I calculated the minimum direct gaps of 8 crystals of space group P-4m2 with PBE0@PBE, using GPAW 26.7.0, and collected the results in the table below. I took the crystal structures as relaxed with PBEsol and did not relax them again. The mean atomic mass is not a result of the calculations. It follows directly from each formula.

```
crystal     mean atomic mass (u)  minimum direct gap (eV)
Zr2SiGeO8                     34                    7.141
ZrHfO4                        56                    7.115
Mg2SeS                        40                    4.492
Al6AsP5                       33                    2.843
Al3GaAs2P2                    45                    2.818
ZrHfS4                        66                    2.568
ZrHfSe4                       98                    1.910
GaInAsP                       73                    1.830
```

I find the largest minimum direct gap for Zr2SiGeO8 (7.141 eV) and the smallest minimum direct gap for GaInAsP (1.830 eV). As a rule, the mean atomic mass is lower where the minimum direct gap is larger, though not in every case. Against this tendency, the mean atomic mass of ZrHfO4 (56 u) is higher than that of Al6AsP5 (33 u), although ZrHfO4 has a larger minimum direct gap (7.115 eV against 2.843 eV). Replacing one element by the next one down its group lowers the minimum direct gap each time: ZrHfO4 7.115 eV, ZrHfS4 2.568 eV, ZrHfSe4 1.910 eV. Whether each of these crystals can be made is not something these calculations can tell. A few exist only on paper.